**The work function and density of states near the Fermi level of films with (110) faces**

We calculated the work function and density of states near the Fermi level of 13 films with (110) faces with PW91 in GPAW 26.7.0, and the results are listed below. All calculations start from crystal structures relaxed with PBE.

| crystal | crystal structure | film | work function (eV) | DOS within 0.2 eV of the Fermi level (states/eV per atom) |
|---|---|---|---|---|
| LaAs(110) | rock salt | 19.7 Å | 3.4 | 0.217 |
| MnO(110) | rock salt | 9.4 Å | 3.5 | 0.581 |
| ScRu(110) | CsCl type | 18.2 Å | 4.1 | 0.972 |
| PbBi(110) | P4/mmm | 15.0 Å | 4.0 | 0.651 |
| InAu2Sn2Bi(110) | – | 9 Å, Bi at the surface | 4.2 | 0.539 |
| TiWSi4(110) | F222 | 8.2 Å | 4.3 | 0.523 |
| ZrCdCu2(110) | Heusler | 4.5 Å | 4.1 | 0.845 |
| HfTiSi4(110) | F222 | 4.3 Å | 3.7 | 0.493 |
| Ta2VC3(110) | – | 10 Å, V at the surface | 4.4 | 0.450 |
| TaC(110) | – | 10 Å, Ta at the surface | 4.1 | 0.375 |
| NiIrSi2(110) | Pmc2_1 | 8.7 Å | 4.6 | 0.423 |
| Ni2SiGe(110) | Pmm2 | 4.6 Å | 4.8 | 0.402 |
| WSi2(110) | I4/mmm | 11.4 Å | 4.3 | 0.494 |

No crystal here goes above the density of states near the Fermi level of ScRu(110), which is 0.972 states/eV per atom, or below that of LaAs(110), which is 0.217 states/eV per atom. In this table, the density of states near the Fermi level and the work function show no clear relation to each other.